### Formation energy, volume per atom and band gap across crystals that contain sodium

This table covers 18 crystals that contain sodium. Its columns give the formation energy, volume per atom and band gap, computed with WC using GPAW.

| crystal | formation energy (eV/atom) | volume per atom (Å³) | band gap (eV) |
|---|---|---|---|
| NaTaO3 (R3c) | -2.688 | 11.93 | 2.694 |
| NaNbO3 (R3c) | -2.591 | 11.93 | 2.843 |
| NaNbO3 (P4mm) | -2.575 | 12.34 | 1.719 |
| Na4Br2O (I4/mmm) | -1.501 | 21.60 | 2.014 |
| K2Na2Br2O (I4/mmm) | -1.452 | 27.77 | 1.216 |
| NaSiNO (R3m) | -0.534 | 16.29 | 0.000 |
| NaMgSb (P4/nmm) | -0.529 | 27.14 | 1.064 |
| NaGa2TlTe4 (I422) | -0.461 | 28.44 | 0.770 |
| BaNaPdH3 (P6_3/mmc) | -0.446 | 15.74 | 1.379 |
| Na3P (ReO3 type) | -0.211 | 41.11 | 0.316 |
| Na3Au (Fm-3m) | -0.145 | 23.90 | 0.000 |
| NaSnSb (P4/nmm) | -0.135 | 32.48 | 0.000 |
| Na3Hg (Fm-3m) | -0.135 | 27.73 | 0.000 |
| NaN3 (C2/m) | -0.130 | 14.58 | 3.995 |
| Na3In (Fm-3m) | -0.045 | 28.83 | 0.000 |
| Na3Cd (Fm-3m) | -0.008 | 28.75 | 0.000 |
| NaBe2Ge2 (P4/nmm) | 0.032 | 15.43 | 0.000 |
| NaZnN (half-Heusler) | 0.235 | 12.24 | 0.000 |

NaZnN has the highest formation energy here, 0.235 eV/atom. NaTaO3 has the lowest, -2.688 eV/atom. Put the formation energy next to the band gap. Where the formation energy is higher, the band gap is mostly smaller. Not every pair follows this. For NaN3, the formation energy is -0.130 eV/atom, above the -0.534 eV/atom of NaSiNO. But the band gap of NaN3 is 3.995 eV, which is larger than the 0.000 eV of NaSiNO. Take the 6 crystals that contain oxygen as one group. Their formation energy averages -1.890 eV/atom. Everything else averages -0.165 eV/atom.